Results for iridium vacancies in crystals that contain silicon: maximum shift of a host atom and outward shift of the neighbours

This table collects the maximum shift of a host atom and outward shift of the neighbours of 13 iridium vacancies in crystals that contain silicon. Each value was calculated in UPET with PET-OMat-S.

```
crystal,crystal structure,defect,max. shift of a host atom (Å),mean outward shift of neighbours (Å)
Sc4Ir7Si6,Im-3m,"Ir vacancy (6-fold site), cell of 33 atoms",0.05,0.05
La2CuIr4Si3,P-4m2,"Ir vacancy (site 2 of 3), cell of 29 atoms",0.13,-0.03
ThIr2Si2,P4/nmm,"Ir vacancy (4-fold site), cell of 29 atoms",0.08,-0.03
ZnIr2Si2,P-3m1,"Ir vacancy, cell of 29 atoms",0.43,-0.05
NiIrSi2,Pmm2,"Ir vacancy, cell of 31 atoms",0.09,-0.06
CoIrSi4,P4/mmm,"Ir vacancy, cell of 23 atoms",0.06,-0.06
PtIrSi2,P2_1/m,"Ir vacancy, cell of 31 atoms",0.15,-0.06
LaIrSi3,I4mm,"Ir vacancy, cell of 24 atoms",0.20,-0.08
CoIrSi2,P2_1,"Ir vacancy, cell of 31 atoms",0.25,-0.10
Ti2PdIrSi4,Pm,"Ir vacancy, cell of 31 atoms",0.87,-0.14
TiIrSi,Pnma,"Ir vacancy, cell of 23 atoms",0.16,-0.14
TiIrSi2,Pmc2_1,"Ir vacancy, cell of 31 atoms",1.05,-0.15
Zr2PtIr3Si4,P-4m2,"Ir vacancy (5-fold site), cell of 39 atoms",0.22,-0.20
```

Among these crystals, the Ir vacancy in TiIrSi2 has the largest maximum shift of a host atom, at 1.05 Å, and the Ir vacancy in Sc4Ir7Si6 the smallest, at 0.05 Å. A crystal with a larger outward shift of the neighbours usually has a smaller maximum shift of a host atom, with some exceptions. One counterexample is the Ir vacancy in ZnIr2Si2, whose outward shift of the neighbours of −0.05 Å is larger than that of the Ir vacancy in TiIrSi (−0.14 Å). Its maximum shift of a host atom of 0.43 Å is nevertheless larger than the 0.16 Å found for the Ir vacancy in TiIrSi. The Ir vacancy in La2CuIr4Si3 and the Ir vacancy in CoIrSi4 form a further exception: the larger outward shift of the neighbours belongs to the Ir vacancy in La2CuIr4Si3 (−0.03 Å compared with −0.06 Å), yet its maximum shift of a host atom is larger (0.13 Å compared with 0.06 Å). The mean maximum shift of a host atom is 0.69 Å among the 3 crystals that contain titanium and 0.17 Å among the others.